**Point defects in crystals that contain oxygen: maximum atomic spin moment and gap between filled and empty levels**

Below you find the maximum atomic spin moment and gap between filled and empty levels of 12 point defects in crystals that contain oxygen. None of these values were measured. They were calculated with PBE0 in the unnamed plane-wave code. The structures used here were not relaxed with the same method. They were relaxed beforehand with r2SCAN.

| crystal | crystal structure | defect | max. spin moment of an atom (μB) | gap between filled and empty levels (eV) |
|---|---|---|---|---|
| Al2CoO4 | spinel | O vacancy, cell of 55 atoms | 2.536 | 3.78 |
| Li6BrClO2 | P4/mmm | Ni-doped, cell of 30 atoms | 0.819 | 4.04 |
| ZrHf3O8 | I-42m | Hf vacancy (site 2 of 2), cell of 47 atoms | 0.790 | 2.95 |
| GaCuW2O8 | P2 | 12.5% N | 0.744 | 3.80 |
| BiVO4 | I4_1/a | middle pair of Cl dopants, cell of 24 atoms | 0.719 | 3.76 |
| Na2NiO2 | Immm | Cu-doped, cell of 35 atoms | 0.686 | 3.85 |
| ZrO2 | rutile | N-doped, cell of 24 atoms | 0.665 | 3.36 |
| LuYTa2O8 | C2 | 12.5% N | 0.610 | 2.94 |
| Ba3MoO6 | C2/m | P-doped, cell of 30 atoms | 0.513 | 2.43 |
| PbSb2O6 | P-31m | W-doped, cell of 54 atoms | 0.418 | 2.09 |
| Lu4S5O | C2 | 20% As | 0.404 | 1.60 |
| YAlO3 | R32 | Y interstitial, cell of 41 atoms | 0.131 | 1.82 |

The maximum atomic spin moment is largest for the O vacancy in Al2CoO4. Its value is 2.536 μB. The maximum atomic spin moment is smallest for the Y interstitial in YAlO3. Its value is 0.131 μB. Now compare the maximum atomic spin moment with the gap between filled and empty levels. Crystals with a larger maximum atomic spin moment mostly have a larger gap between filled and empty levels as well. This is a tendency, not a strict rule. Take the Hf vacancy in ZrHf3O8 and Cu-doped Na2NiO2 as a counterexample. Their maximum atomic spin moment values are 0.790 μB and 0.686 μB. Their gap between filled and empty levels values are 2.95 eV and 3.85 eV. So the Hf vacancy in ZrHf3O8 has the larger maximum atomic spin moment, but its gap between filled and empty levels is smaller.